**Computed lattice parameter a, maximum zone-centre phonon frequency without LO shift and minimum optical phonon frequency for a set of crystals of the CdI2 type**

For 10 crystals of the CdI2 type, the lattice parameter a, maximum zone-centre phonon frequency without LO shift and minimum optical phonon frequency were calculated with MACE-MPA-0 using MACE, and the results are collected in the following table.

| crystal | a (Å) | max. phonon at Γ, no LO shift (cm⁻¹) | min. optical phonon at Γ (cm⁻¹) |
|---|---|---|---|
| Co2Ni | 2.49 | 236.93 | 113.42 |
| CoNi2 | 2.49 | 246.13 | 118.19 |
| Co2Pd | 2.64 | 251.40 | 96.25 |
| Zr2N | 3.29 | 450.79 | 129.19 |
| MgSi2 | 3.71 | 384.30 | 127.24 |
| CaSi2 | 3.88 | 387.58 | 175.13 |
| SrSi2 | 4.00 | 361.19 | 158.61 |
| PdTe2 | 4.09 | 153.80 | 63.96 |
| BaSi2 | 4.12 | 346.17 | 131.69 |
| BaPb2 | 5.03 | 102.56 | 75.87 |

Comparing the lattice parameter a with the maximum zone-centre phonon frequency without LO shift across the table reveals no clear trend. Although the lattice parameter a of PdTe2 (4.09 Å) is close to that of BaSi2 (4.12 Å), the maximum zone-centre phonon frequency without LO shift is 153.80 cm⁻¹ for the one and 346.17 cm⁻¹ for the other. Averaged over the 3 crystals that contain cobalt, the lattice parameter a is 2.54 Å, compared with 4.02 Å for the others.